**The density of states near the Fermi level, mean nearest-neighbour distance, lattice parameter c and lattice parameter b of crystals of space group Immm that contain nitrogen**

We have now completed r2SCAN calculations in the unnamed code for 9 crystals of space group Immm that contain nitrogen, and the table below gives the resulting density of states near the Fermi level, mean nearest-neighbour distance, lattice parameter c and lattice parameter b for each of them.

```
crystal	DOS within 0.2 eV of the Fermi level (states/eV per atom)	mean nearest-neighbour distance (Å)	c (Å)	b (Å)
V3CN2	0.706	2.025	8.803	4.09
TaNb2N3	0.443	2.171	9.431	4.40
TiNb2N3	0.417	2.139	9.331	4.35
Ti3CN2	0.350	2.121	9.065	4.25
Ti2CrN3	0.345	2.076	8.897	4.21
Zr2HfN3	0.314	2.263	9.701	4.56
Zr3CN2	0.276	2.304	9.838	4.62
Hf3CN2	0.244	2.270	9.703	4.56
TaAl2N3O	0.172	1.845	10.551	4.18
```

Among these crystals, V3CN2 has the highest density of states near the Fermi level, at 0.706 states/eV per atom, while TaAl2N3O has the lowest, at 0.172 states/eV per atom. The table suggests that a larger lattice parameter c goes, more often than not, with a lower density of states near the Fermi level. The comparison between TaNb2N3 and Ti2CrN3 runs the other way. Although the lattice parameter c of TaNb2N3 is larger, at 9.431 Å against 8.897 Å, its density of states near the Fermi level is higher, at 0.443 states/eV per atom against 0.345 states/eV per atom.